The lattice parameter a, density and formation energy of crystals of space group P-4m2 that contain palladium

The table below lists the lattice parameter a, density and formation energy of 10 crystals of space group P-4m2 that contain palladium, calculated with PBEsol in Quantum ESPRESSO. Unlike the other columns, the mean atomic mass is obtained from the formula rather than from the calculations.

```
crystal        a (Å)  density (g/cm³)  mean atomic mass (u)  formation energy (eV/atom)
MnCoPd3Pt3     3.844           14.939                   127                       -0.13
CoNi3PdPt3     3.719           15.020                   116                       -0.05
ZrTiPd2Sn2     4.400            8.123                    98                       -0.73
NiPd2PtSi2     3.969           10.026                    87                       -0.59
NiPd2RuGe2     3.633           10.161                    86                       -0.33
Cu7Ag2Pd3      3.708           10.362                    82                       -0.05
MnCoCu3Pd3     3.681           10.092                    78                        0.00
MnCoNi3Pd3     3.657           10.182                    76                       -0.01
MnFe3CoPd3     3.684            9.650                    75                        0.09
Ti2Al2Cu2PdPt  4.287            8.546                    72                       -0.64
```

Of all entries, ZrTiPd2Sn2 shows the largest lattice parameter a and NiPd2RuGe2 the smallest, with values of 4.400 Å and 3.633 Å. The table shows a tendency for the lattice parameter a to be smaller in crystals whose formation energy is higher. The comparison of MnFe3CoPd3 with NiPd2RuGe2 departs from the trend: the formation energy is 0.09 eV/atom for MnFe3CoPd3 and -0.33 eV/atom for NiPd2RuGe2, but the lattice parameter a is 3.684 Å and 3.633 Å, so MnFe3CoPd3 has the larger value.